**Status of the elastic constant C12, elastic constant C44, Drude plasma energy and c-axis product of resistivity and mean free path calculations for crystals of space group P3m1 that contain silicon**

I have now computed elastic constant C12, elastic constant C44, Drude plasma energy and c-axis product of resistivity and mean free path for 13 crystals of space group P3m1 that contain silicon with PBEsol, running the unnamed code, and the results are collected in the following table.

| crystal | C12 (GPa) | C44 (GPa) | Drude plasma energy (eV) | c-axis product of resistivity and mean free path (×10⁻¹⁶ Ω m²) |
|---|---|---|---|---|
| WMoSiGe | 136 | 197 | 3.60 | 13.659 |
| TaWSiC | 216 | 187 | 4.08 | 11.503 |
| NbMoSiC | 229 | 164 | 3.66 | 11.053 |
| RuMoSiC | 158 | 129 | 3.90 | 19.208 |
| MoSi2C3 | 133 | 96 | 2.53 | 99.598 |
| ZrWSi | 106 | 78 | 4.08 | 26.102 |
| HfNbSi | 85 | 67 | 4.43 | 18.642 |
| NbVSi | 130 | 64 | 5.14 | 11.131 |
| NbMoSi | 111 | 63 | 5.99 | 8.136 |
| ZrNbSi | 89 | 61 | 4.44 | 19.328 |
| TaSi2C3 | 124 | 55 | 2.76 | 14.185 |
| TiNbSi | 94 | 50 | 4.52 | 11.057 |
| TiMoSi | 126 | 49 | 3.83 | 19.295 |

- On the whole, a higher elastic constant C44 is mostly found in the crystals whose elastic constant C12 is higher.
- I note an exception in TiMoSi compared with HfNbSi: its elastic constant C12 is higher (126 GPa versus 85 GPa), while its elastic constant C44 is lower (49 GPa versus 67 GPa).
- The mean elastic constant C12 differs between the two groups, at 172 GPa for the 5 crystals that contain carbon and 110 GPa for all others.